# Table of elastic constant C44, maximum zone-centre phonon frequency without LO shift and shear modulus for crystals of space group I4/mmm

Listed below are 9 crystals of space group I4/mmm with their elastic constant C44, maximum zone-centre phonon frequency without LO shift and shear modulus. The values were calculated in LAMMPS at the EAM level.

```
crystal,C44 (GPa),"max. phonon at Γ, no LO shift (cm⁻¹)",shear modulus (GPa)
FeCo4Ni4,110.12,275,68.1
Al2CoNi,109.07,375,89.7
TaCo2W2,97.34,224,80.1
Ni3Cu4,94.66,266,61.5
Ti3Co4,90.88,288,42.6
CoCu2,84.47,250,56.5
Co3Ag,72.37,261,46.6
Cu3Au5,68.13,196,43.9
Cu2Pb,26.63,179,22.5
```

Crystals with a higher shear modulus mostly had a higher elastic constant C44 as well. The tendency did not hold for Co3Ag and Ti3Co4. Co3Ag had a shear modulus of 46.6 GPa and an elastic constant C44 of 72.37 GPa, while Ti3Co4 had 42.6 GPa and 90.88 GPa, so the higher shear modulus came with the lower elastic constant C44.